# Calculated density of states near the Fermi level and net spin moment per atom for crystals that contain tantalum

Using VASP with revTPSS, the density of states near the Fermi level and net spin moment per atom were calculated for 6 crystals that contain tantalum. The table shows the results. Structures were not relaxed with the method used here but earlier, with PBE.

```
crystal      structure  DOS within 0.2 eV of the Fermi level (states/eV per atom)  net moment per atom (μB)
Ba2TaFeO6       P4/mmm                                                       0.21                       0.4
TaCo2      cubic Laves                                                       1.32                       0.2
Ba2TaRuO6       P4/mmm                                                       0.24                       0.1
TaMnP           P4/nmm                                                       0.46                       0.5
Ba2TaMnO6       P4/mmm                                                       0.07                       0.4
Ta3Mn3Sn2        P-6m2                                                       0.90                       0.7
```

No clear connection between net spin moment per atom and density of states near the Fermi level appears among the crystals listed. Averaged over the 3 crystals that contain oxygen, the density of states near the Fermi level is 0.17 states/eV per atom, compared with 0.89 states/eV per atom for the rest.